Calculated heat capacity at 300 K, mean nearest-neighbour distance and Grüneisen parameter of crystals of space group Imm2

The table that follows reports the heat capacity at 300 K, mean nearest-neighbour distance and Grüneisen parameter of 8 crystals of space group Imm2, each calculated with PET-OMAD-S in UPET.

```
crystal   isobaric heat capacity at 300 K (J/(K·mol of atoms))  mean nearest-neighbour distance (Å)  Grüneisen parameter at 300 K
Sc3AlN4                                                   18.4                               2.0447                           1.5
B3SbAs2                                                   18.0                               2.0949                           0.7
B3Sb2As                                                   18.5                               2.1361                           0.8
Ga2InP3                                                   22.3                               2.3830                           0.7
ZnCd2S3                                                   23.0                               2.3901                           0.6
Ga2InAs3                                                  23.6                               2.4796                           0.7
AlCuPt                                                    23.9                               2.6049                           2.4
Ga2InSb3                                                  24.1                               2.6732                           0.6
```

The highest heat capacity at 300 K in the table belongs to Ga2InSb3 (24.1 J/(K·mol of atoms)), and the lowest belongs to B3SbAs2 (18.0 J/(K·mol of atoms)). As a rule, though not without exceptions, a higher heat capacity at 300 K goes along with a larger mean nearest-neighbour distance in this set. An exception is Sc3AlN4: its heat capacity at 300 K is higher than that of B3SbAs2 (18.4 J/(K·mol of atoms) against 18.0 J/(K·mol of atoms)), yet its mean nearest-neighbour distance is smaller (2.0447 Å against 2.0949 Å). Going down the group in the series Ga2InP3 22.3 J/(K·mol of atoms), Ga2InAs3 23.6 J/(K·mol of atoms), Ga2InSb3 24.1 J/(K·mol of atoms), each replacement raises the heat capacity at 300 K. Averaged over the 3 crystals that contain indium, the heat capacity at 300 K is 23.3 J/(K·mol of atoms), compared with 20.4 J/(K·mol of atoms) for the remaining ones.